Below you'll find electron affinity, ionisation energy and minimum direct gap for 11 films with (001) faces. These are calculated values (PBE, run in Quantum ESPRESSO 7.5).

<table>
<tr><th>crystal</th><th>crystal structure</th><th>film</th><th>electron affinity (eV)</th><th>ionisation energy (eV)</th><th>minimum direct gap (eV)</th></tr>
<tr><td>RuTe2(001)</td><td>Pa-3</td><td>9.7 Å</td><td>4.32</td><td>4.8</td><td>0.482</td></tr>
<tr><td>Ge(001)</td><td>diamond</td><td>13.0 Å, H-capped</td><td>4.01</td><td>4.6</td><td>0.613</td></tr>
<tr><td>Ba2PbO4(001)</td><td>I4/mmm</td><td>20.1 Å</td><td>2.79</td><td>4.0</td><td>1.285</td></tr>
<tr><td>Zn2As3I(001)</td><td>C2/c</td><td>3.9 Å</td><td>3.85</td><td>4.9</td><td>1.395</td></tr>
<tr><td>Cd2P3Cl(001)</td><td>C2/c</td><td>3.8 Å</td><td>3.42</td><td>5.0</td><td>1.896</td></tr>
<tr><td>HfSnO4(001)</td><td>P2/c</td><td>7.9 Å</td><td>3.84</td><td>5.9</td><td>2.099</td></tr>
<tr><td>TiO2(001)</td><td>Pbcn</td><td>7.4 Å</td><td>4.48</td><td>6.6</td><td>2.141</td></tr>
<tr><td>MoPbO4(001)</td><td>I4_1/a</td><td>15.4 Å</td><td>4.44</td><td>7.2</td><td>2.882</td></tr>
<tr><td>SnF2(001)</td><td>P4_12_12</td><td>10.6 Å</td><td>2.36</td><td>5.6</td><td>3.260</td></tr>
<tr><td>HfO2(001)</td><td>Pbca</td><td>5.1 Å</td><td>4.06</td><td>7.3</td><td>3.260</td></tr>
<tr><td>NbAlO4(001)</td><td>C2/m</td><td>6.2 Å</td><td>3.15</td><td>6.8</td><td>3.665</td></tr>
</table>

There is a general tendency for the minimum direct gap to be larger where the ionisation energy is higher, with some exceptions. A case that breaks the pattern is RuTe2(001). Its ionisation energy is higher than that of Ba2PbO4(001) (4.8 eV vs. 4.0 eV), and still its minimum direct gap is smaller, 0.482 eV against 1.285 eV for Ba2PbO4(001). For the 6 crystals that contain oxygen, the mean minimum direct gap is 2.555 eV. For all the others it is 1.529 eV.